The table lists the lattice parameter a, Fermi velocity and density of 13 crystals of space group R-3m that contain carbon, calculated with PBE in VASP.

| crystal | a (Å) | mean Fermi velocity (×10⁵ m/s) | density (g/cm³) |
|---|---|---|---|
| ZrAlC2 | 3.27 | 4.374 | 5.1 |
| La2C | 3.73 | 3.790 | 5.7 |
| Sc2C | 3.34 | 1.871 | 3.2 |
| Nb2GeC | 3.20 | 5.118 | 7.6 |
| TiCrC2 | 2.96 | 2.718 | 5.6 |
| Zr2CN | 3.29 | 8.002 | 6.9 |
| Nb2CN | 3.15 | 7.226 | 7.9 |
| Y2C | 3.61 | 2.195 | 4.6 |
| V2CN | 2.93 | 3.667 | 6.0 |
| Ti2SiC | 3.06 | 3.963 | 4.3 |
| NbVC2 | 3.07 | 4.684 | 6.9 |
| TiWC2 | 3.07 | 5.794 | 10.3 |
| HfAlC2 | 3.23 | 4.565 | 8.4 |

The highest Fermi velocity in the table is found for Zr2CN (8.002 ×10⁵ m/s), the lowest for Sc2C (1.871 ×10⁵ m/s). The density and the Fermi velocity tend to rise together, with a higher density usually accompanied by a higher Fermi velocity. The tendency does not hold for HfAlC2 compared with Zr2CN. With density values of 8.4 g/cm³ and 6.9 g/cm³, their Fermi velocities are 4.565 ×10⁵ m/s and 8.002 ×10⁵ m/s, so the Fermi velocity of HfAlC2 is lower. A mean Fermi velocity of 6.298 ×10⁵ m/s is obtained for the 3 crystals that contain nitrogen, compared with 3.907 ×10⁵ m/s for the rest.